## Table of crystals that contain yttrium with effective electron mass and band gap

I computed effective electron mass and band gap for 11 crystals that contain yttrium with PBEsol, using Quantum ESPRESSO. The results are in the table.

```
crystal            electron mass (mₑ)  band gap (eV)
YSc6InN8 (C2/m)                  0.25          0.334
YAlN2 (P4/mmm)                   0.10          0.481
YInSeS (R3m)                     0.54          0.538
YInN2 (C2/m)                     0.10          0.555
Y2Sc2GaN5 (Cm)                   0.31          0.633
YSc2InN4 (Pmm2)                  0.26          0.678
Y2Sc3In2N7 (R3m)                 0.43          0.806
Y2AlIn2N5 (R-3m)                 0.38          1.369
Y2Ti4AgAuO12 (Pm)                6.03          1.461
Y3ScO6 (P-3m1)                   0.48          3.310
YF3 (Fm-3m)                      0.83          5.852
```

Crystals with a larger effective electron mass mostly have a larger band gap too. YInSeS and YSc2InN4 go against this. YInSeS has the larger effective electron mass (0.54 mₑ against 0.26 mₑ), yet its band gap is smaller: 0.538 eV against 0.678 eV. Averaged over the 7 crystals that contain nitrogen, the band gap is 0.694 eV. For the others it is 2.790 eV. The band gap ranges from 0.334 eV for YSc6InN8 to 5.852 eV for YF3.